Calculated ionisation energy, electron affinity, mean nearest-neighbour distance and surface energy for a set of films that contain germanium

Tabulated are calculated ionisation energy, electron affinity, mean nearest-neighbour distance and surface energy (PBEsol, VASP) for 9 films that contain germanium.

\begin{tabular}{lrrrrrr}
\hline
crystal & crystal structure & film & ionisation energy (eV) & electron affinity (eV) & mean nearest-neighbour distance (Å) & surface energy (J/m²) \\
\hline
Mg4SiGe(11-20) & R-3m & 4.5 Å & 3.80 & 3.408 & 2.683 & 0.8 \\
MgGeN2(11-20) & P3m1 & 4.8 Å & 5.26 & 4.345 & 1.847 & 1.4 \\
Sc2GeTe4(100) & I-4m2 & 8.7 Å & 4.69 & 4.217 & 2.790 & 0.4 \\
GeSnO4(001) & I4\_1/a & 5.4 Å & 7.78 & 6.386 & 1.837 & 0.8 \\
Li2GeO3(110) & Cmc2\_1 & 4.8 Å & 5.95 & 2.505 & 1.772 & 0.9 \\
Si4GeC(010) & Imm2 & 3.6 Å & 4.46 & 4.207 & 2.066 & 1.0 \\
Al2Ge2O7(001) & C2/c & 13.7 Å & 7.90 & 4.520 & 1.748 & 1.3 \\
SiGeO4(110) & I4\_1md & 4.3 Å & 8.70 & 5.521 & 1.744 & 1.1 \\
GeO2(001) & rutile & 4.3 Å & 6.88 & 6.336 & 1.781 & 2.4 \\
\hline
\end{tabular}

Where the ionisation energy is higher, the mean nearest-neighbour distance is usually smaller. Counter to this, the mean nearest-neighbour distance of GeSnO4(001) (1.837 Å) is larger than that of Li2GeO3(110) (1.772 Å), although GeSnO4(001) has the higher ionisation energy (7.78 eV against 5.95 eV).